Below are the defect formation energy and density of states near the Fermi level of 11 point defects in crystals that contain indium. All values come from PBEsol calculations run in GPAW 26.7.0.

```
crystal      crystal structure                                                       defect  defect formation energy (eV)  DOS within 0.4 eV of the Fermi level (states/eV per atom)
Nb12Al3In                 Pmmm                   Al vacancy (site 2 of 2), cell of 31 atoms                          4.04                                                       1.24
In3Sb2As                 P-3m1                             H interstitial, cell of 25 atoms                          0.49                                                       0.42
Mg3In               Cu3Au type                            In interstitial, cell of 33 atoms                          2.13                                                       0.38
Li2InIr                  F-43m  In-on-Li antisite (next to 4 Ir and 4 Li), cell of 32 atoms                         -0.55                                                       0.34
InAgTeS                    R3m                          Ag-on-Te antisite, cell of 28 atoms                          0.90                                                       0.33
Li2InAg                  F-43m  Ag-on-Li antisite (next to 4 Ag and 4 Li), cell of 32 atoms                          0.40                                                       0.32
InAu3                     Pmmn                                 In vacancy, cell of 31 atoms                          0.77                                                       0.32
InCuSnO4                  Imma                                 In vacancy, cell of 27 atoms                          3.65                                                       0.30
CaIn2                 P6_3/mmc                          Ca-on-In antisite, cell of 36 atoms                          3.01                                                       0.25
GaIn3Sb2As2                 Pm                   In vacancy (site 2 of 3), cell of 31 atoms                          1.53                                                       0.23
Al2InBSb4                 Pmm2          Sb vacancy (next to 2 Al and 2 B), cell of 31 atoms                          2.70                                                       0.17
```

Here the defect formation energy shows no consistent relation to the density of states near the Fermi level.

Each defect is neutral, and its energy assumes that atoms are exchanged with the pure elements.